### Values of maximum gap near the Fermi level and substitution energy for point defects in crystals that contain nitrogen

The table lists maximum gap near the Fermi level and substitution energy for 15 point defects in crystals that contain nitrogen. All values were calculated with PBE in ABINIT 10.8.3.

| crystal | crystal structure | defect | max. gap near the Fermi level (eV) | substitution energy (eV) |
|---|---|---|---|---|
| BN | wurtzite | Zn-doped, cell of 48 atoms | 5.1 | 6.9 |
| Al5GaN6 | Cm | Sn-doped, cell of 24 atoms | 2.5 | 5.4 |
| AlBN2 | P3m1 | Mg-doped, cell of 36 atoms | 4.1 | 3.5 |
| Si3Ge3N8 | P-6 | C-doped, cell of 28 atoms | 1.2 | 3.3 |
| Ge2SiN4 | P2_1/m | C-doped, cell of 28 atoms | 1.7 | 2.8 |
| Si5GeN8 | I-4 | B-doped, cell of 28 atoms | 3.5 | 2.8 |
| Si3N4 | P6_3/m | Ge-doped, cell of 28 atoms | 4.0 | 2.5 |
| Ga2InN3 | R3 | Cd-doped, cell of 24 atoms | 0.7 | 2.1 |
| Ga6AsN5 | P31m | Ge-doped, cell of 36 atoms | 0.6 | 1.8 |
| GaN | wurtzite | Mn-doped, +4.5% biaxial strain in the (0001) plane, cell of 36 atoms | 0.5 | 1.4 |
| Al3Ga2InN6 | Cm | Mg-doped, cell of 24 atoms | 1.9 | 1.2 |
| Hf3N4 | I-43d | O-doped, cell of 28 atoms | 1.2 | -1.8 |
| Sc2InN3 | I4/mmm | O-doped, cell of 30 atoms | 0.7 | -2.5 |
| Al2GaInN4 | P3m1 | Y-doped, cell of 32 atoms | 1.5 | -2.8 |
| YScAlN3 | P3m1 | O-doped, cell of 24 atoms | 0.4 | -2.8 |

The maximum gap near the Fermi level ranges from 0.4 eV for O-doped YScAlN3 to 5.1 eV for Zn-doped BN. A larger maximum gap near the Fermi level goes with a higher substitution energy in most cases here. Compare Y-doped Al2GaInN4 and Ge-doped Ga6AsN5. The maximum gap near the Fermi level is larger for Y-doped Al2GaInN4 (1.5 eV) than for Ge-doped Ga6AsN5 (0.6 eV). The substitution energy is lower for Y-doped Al2GaInN4 (-2.8 eV) than for Ge-doped Ga6AsN5 (1.8 eV). Mg-doped Al3Ga2InN6 and C-doped Si3Ge3N8 break the tendency too. Mg-doped Al3Ga2InN6 has the larger maximum gap near the Fermi level, 1.9 eV against 1.2 eV. Yet its substitution energy is lower: 1.2 eV against 3.3 eV. All defects here are neutral. The energies refer to exchange of atoms with the pure elements.